The table covers 6 films with (110) faces. Its columns give the ionisation energy and band gap. Every value comes from a calculation with PBEsol in PySCF.

```
crystal       crystal structure                     film  ionisation energy (eV)  band gap (eV)
SrO(110)              rock salt                    3.6 Å                   3.213            2.1
AlSb(110)                     –  13 Å, Sb at the surface                   4.827            0.5
InAs(110)                     –  11 Å, As at the surface                   4.855            0.6
Al3Sb2P(110)                  –   13 Å, P at the surface                   5.109            0.5
CsBr(110)             CsCl type                    9.0 Å                   5.204            3.8
BaTe(110)             rock salt                    4.9 Å                   3.964            2.3
```

The band gap and the ionisation energy are not clearly related here. In ionisation energy, CsBr(110) leads the table with 5.204 eV. SrO(110) comes last with 3.213 eV.